For 11 films with (010) faces, the mean nearest-neighbour distance and surface energy given here were obtained from CHGNet 0.3.0 calculations carried out with the chgnet package.

| crystal | crystal structure | film | mean nearest-neighbour distance (Å) | surface energy (J/m²) |
|---|---|---|---|---|
| AlIn2SbP2(010) | Imm2 | 10.7 Å | 2.50 | 0.227 |
| PdGe(010) | Pnma | 8.9 Å | 2.52 | 0.612 |
| LaBO3(010) | P2_1/m | 7.7 Å | 1.57 | 0.799 |
| Al2Se3(010) | Cc | 6.7 Å | 2.42 | 0.022 |
| ZnCd3Se2S2(010) | Cm | 6.3 Å | 2.46 | 0.190 |
| TiRuO4(010) | Cmmm | 10.0 Å | 1.93 | 0.455 |
| AlGa2SbAs2(010) | Imm2 | 18.8 Å | 2.50 | 0.267 |
| FeB(010) | Pnma | 5.9 Å | 1.90 | 1.685 |
| Al6Sb3As2P(010) | Cm | 6.2 Å | 2.45 | 0.369 |
| HfGe2(010) | Cmcm | 7.4 Å | 2.77 | 0.654 |
| WMo(010) | Imma | 4.4 Å | 2.64 | 2.034 |

The surface energy is highest for WMo(010), at 2.034 J/m², and lowest for Al2Se3(010), at 0.022 J/m². Across these entries, the mean nearest-neighbour distance does not follow the surface energy in any recognizable way. Averaged over the 4 entries that contain aluminium, the surface energy is 0.221 J/m², compared with 0.918 J/m² for the rest.